Computed surface energy and mean nearest-neighbour distance of films that contain mercury

All values in the table come from PET-OMat-S calculations in UPET 0.3.1, and they cover the surface energy and mean nearest-neighbour distance of 16 films that contain mercury.

| crystal | crystal structure | film | surface energy (J/m²) | mean nearest-neighbour distance (Å) |
|---|---|---|---|---|
| Hg2PBr(11-20) | R3m | 8.7 Å | 0.019 | 2.49 |
| ZnHgBiBr(11-20) | P3m1 | 9.4 Å | 0.048 | 2.70 |
| GaHg(001) | P2_13 | 11.4 Å | 0.093 | 2.80 |
| ZnHg2SeS2(11-20) | P3m1 | 4.2 Å | 0.104 | 2.42 |
| Hg2SeS(11-20) | P3m1 | 6.5 Å | 0.117 | 2.53 |
| Zn2HgTe3(11-20) | P3m1 | 4.4 Å | 0.126 | 2.64 |
| CdHgTeS(11-20) | R3m | 6.7 Å | 0.166 | 2.62 |
| MgZnHg3Te5(100) | Imm2 | 6.8 Å | 0.179 | 2.77 |
| Zn2CdHg2Te5(010) | Imm2 | 6.7 Å | 0.180 | 2.74 |
| Mg2CdHgTe4(010) | Cm | 4.7 Å | 0.190 | 2.77 |
| MgZnHgTe3(11-20) | P3m1 | 6.7 Å | 0.210 | 2.71 |
| MgHgS2(11-20) | R3m | 4.1 Å | 0.231 | 2.39 |
| K4HgP2(11-20) | R-3m | 14.0 Å | 0.257 | 2.88 |
| Zn3HgS4(010) | Cm | 5.9 Å | 0.298 | 2.32 |
| HgGeAsN(11-20) | P3m1 | 5.8 Å | 0.331 | 2.05 |
| LiMgHgPd(110) | F-43m | 4.6 Å | 0.724 | 2.73 |

LiMgHgPd(110) has the highest surface energy in the table, at 0.724 J/m², and Hg2PBr(11-20) the lowest, at 0.019 J/m². As far as this table goes, knowing the surface energy tells you little about the mean nearest-neighbour distance. A mean surface energy of 0.307 J/m² holds for the 5 crystals that contain magnesium, compared with 0.158 J/m² for the others.